Data for crystals of two elements: band gaps

In the table below, 15 crystals of two elements are listed together with their band gaps, which were calculated with HSE06 using the unnamed plane-wave code. The values of the mean atomic mass follow directly from the chemical formula and are not calculated results.

| crystal | band gap (eV) | mean atomic mass (u) |
|---|---|---|
| SiC (zinc blende) | 2.22 | 20.05 |
| ZrSe2 (CdI2 type) | 0.96 | 83.06 |
| SnS (zinc blende) | 0.47 | 75.38 |
| LaP (zinc blende) | 2.11 | 84.94 |
| CdS (wurtzite) | 2.19 | 72.23 |
| MgBr2 (CdI2 type) | 5.48 | 61.37 |
| MgTe (Fm-3m) | 1.08 | 75.95 |
| CsH (CsCl type) | 3.62 | 66.96 |
| LiF (zinc blende) | 10.02 | 12.97 |
| BP (P6_3/mmc) | 1.32 | 20.89 |
| GeSe2 (I-42d) | 2.55 | 76.86 |
| Sb2Te3 (tetradymite) | 0.27 | 125.26 |
| LiC (Immm) | 4.75 | 9.48 |
| LaN (CsCl type) | 0.00 | 76.46 |
| AgBr (CsCl type) | 1.31 | 93.89 |

A higher mean atomic mass tends to go with a smaller band gap in this table. LaP and SnS run against this tendency. Although LaP has the higher mean atomic mass (84.94 u, compared with 75.38 u for SnS), its band gap of 2.11 eV is larger than the 0.47 eV of SnS. The band gap ranges from 0.00 eV for LaN to 10.02 eV for LiF.